# A look at change in volume per atom and distance to the site's neighbours in point defects in crystals that contain oxygen

For 13 point defects in crystals that contain oxygen, we calculated the change in volume per atom and distance to the site's neighbours with HSE12s, using the unnamed plane-wave code, and gathered the results in the table.

```
crystal     crystal structure                      defect  change in volume (%)  mean distance to neighbours (Å)
BaBiO3                    R-3  Se-doped, cell of 30 atoms                   5.7                           2.7294
Sr3NbAl2O9              P-3m1                    16.7% La                   0.0                           2.6984
Ba3TiTa2O9              P-3m1  Cl-doped, cell of 45 atoms                   2.8                           2.3904
Ba2IrO4                I4/mmm   S-doped, cell of 35 atoms                   3.3                           2.3289
CaMoO4                 I4_1/a  Sc-doped, cell of 48 atoms                  −2.9                           2.2737
ZrSiO4               I4_1/amd  Sb-doped, cell of 48 atoms                   0.4                           2.2224
Ti4O5                    I4/m                    6.25% Cd                   2.9                           2.1999
BiSeO                  I4/mmm   P-doped, cell of 30 atoms                  −0.5                           2.1913
LaTiO3                   Pnma                     4.17% F                   1.2                           2.1603
BaRuO3                   R-3m  In-doped, cell of 30 atoms                   3.3                           2.1418
SiO2                     C2/c  Bi-doped, cell of 24 atoms                   4.6                           2.0662
BaNb4O6                P4/mmm  Ta-doped, cell of 33 atoms                   0.0                           2.0576
ZnO               zinc blende  Mn-doped, cell of 54 atoms                   0.5                           2.0345
```

Whatever the distance to the site's neighbours, the change in volume per atom seems to go its own way in this table. Se-doped BaBiO3 has the largest distance to the site's neighbours in the table, at 2.7294 Å, and Mn-doped ZnO the smallest, at 2.0345 Å. Although the distance to the site's neighbours of Bi-doped SiO2 (2.0662 Å) is close to that of Ta-doped BaNb4O6 (2.0576 Å), the two differ clearly in change in volume per atom: 4.6 % for Bi-doped SiO2, 0.0 % for Ta-doped BaNb4O6.